This table covers 7 crystals that contain nitrogen and gives transverse speed of sound, mean nearest-neighbour distance and longitudinal speed of sound for each. The values come from LDA calculations run in VASP 6.6.1.

| crystal | transverse speed of sound (km/s) | mean nearest-neighbour distance (Å) | longitudinal speed of sound (km/s) |
|---|---|---|---|
| B2AsN (P-4m2) | 6.1 | 1.7601 | 9.65 |
| AlBAsN (R3m) | 5.0 | 1.7797 | 8.34 |
| BePbN2 (I-42d) | 3.1 | 1.8794 | 5.49 |
| ScAl2InN4 (Pmmm) | 5.3 | 2.1396 | 8.92 |
| ZrHfN2 (P4/mmm) | 4.0 | 2.2476 | 6.96 |
| Hf2CN (P4/mmm) | 4.0 | 2.2593 | 6.47 |
| Ba2NCl (R-3m) | 2.0 | 2.8578 | 3.93 |

Longitudinal speed of sound and mean nearest-neighbour distance run in opposite directions, as a rule. A higher longitudinal speed of sound mostly comes with a smaller mean nearest-neighbour distance. ZrHfN2 and BePbN2 go against this. ZrHfN2 has the higher longitudinal speed of sound (6.96 km/s against 5.49 km/s) but the larger mean nearest-neighbour distance (2.2476 Å against 1.8794 Å). The mean nearest-neighbour distance ranges from 1.7601 Å for B2AsN to 2.8578 Å for Ba2NCl.